The table lists work function and density of states near the Fermi level for 13 films that contain silicon. All values were calculated with optB86b-vdW in VASP. The structures were relaxed with PBEsol before these calculations.

```
crystal         crystal structure                    film  work function (eV)  DOS within 0.2 eV of the Fermi level (states/eV per atom)
SiC(100)                     Ama2                   4.3 Å                 5.0                                                       0.23
CoNiSiGe(010)              Pmn2_1                   5.3 Å                 4.8                                                       0.99
TaWSi4(010)                  Cmmm                   8.0 Å                 4.4                                                       0.38
WMoSi2Ge2(100)               C2/m                  12.0 Å                 4.6                                                       0.54
TaSiSn(0001)                    –  9 Å, Sn at the surface                 4.3                                                       0.67
Zr2SiC(010)                Pmc2_1                  15.1 Å                 4.1                                                       0.40
Si2GeC(11-20)                 R3m                  10.1 Å                 4.6                                                       0.30
PdPtSi2(010)               Pmc2_1                  18.0 Å                 4.9                                                       0.42
W3Si5Ge(010)                 Fmm2                   6.8 Å                 4.5                                                       0.70
TiSiGe(110)                  F222                   6.3 Å                 4.8                                                       0.51
WSiC2(11-20)                 P3m1                   9.3 Å                 4.8                                                       0.35
W3Si4Ge2(100)                Fmm2                   4.6 Å                 4.9                                                       0.65
Ru2Si(001)                   Pnma                  11.1 Å                 4.8                                                       0.85
```

The density of states near the Fermi level does not follow the work function in any clear way. The density of states near the Fermi level is highest for CoNiSiGe(010) (0.99 states/eV per atom) and lowest for SiC(100) (0.23 states/eV per atom). The table can be split by whether the crystals contain carbon. The 4 that do have a mean density of states near the Fermi level of 0.32 states/eV per atom. The others have a mean of 0.63 states/eV per atom.